# Calculated band gaps for crystals that contain oxygen

This entry collects band gaps of 12 crystals that contain oxygen. We calculated everything with LAK, using VASP. Before these calculations, all structures had been relaxed with r2SCAN. The mean atomic mass doesn't depend on the calculations at all. It follows from the formula.

| crystal | structure | band gap (eV) | mean atomic mass (u) |
|---|---|---|---|
| Nb2O5 | Cm | 3.060 | 37.97 |
| HfVRu2O8 | P-4m2 | 0.000 | 46.63 |
| NbVO5 | Cm | 2.128 | 31.98 |
| HfTa3O8 | C2/m | 0.000 | 70.78 |
| CoPtO2 | R-3m | 0.000 | 71.50 |
| ZrTiSn2O6 | Pmm2 | 1.880 | 47.25 |
| VCrO3 | R3c | 0.610 | 30.19 |
| HfNb3O8 | C222 | 0.000 | 48.77 |
| TaNbAl2O8 | C2 | 3.413 | 37.98 |
| LiAlO2 | P3m1 | 3.029 | 16.48 |
| TiWO4 | Cmmm | 0.000 | 49.28 |
| Na2TaNbO6 | Pmm2 | 2.827 | 41.58 |

- The mean atomic mass of HfVRu2O8 (46.63 u) is almost that of ZrTiSn2O6 (47.25 u), while the band gap is 0.000 eV for HfVRu2O8 and 1.880 eV for ZrTiSn2O6.
- There is a general tendency for a higher mean atomic mass to come with a smaller band gap.
- Compare TaNbAl2O8 with VCrO3: mean atomic mass is 37.98 u and 30.19 u, band gap is 3.413 eV and 0.610 eV. So TaNbAl2O8 has the higher mean atomic mass but the larger band gap.
- On average, the band gap is 0.000 eV for the 3 crystals that contain hafnium and 1.883 eV for the others.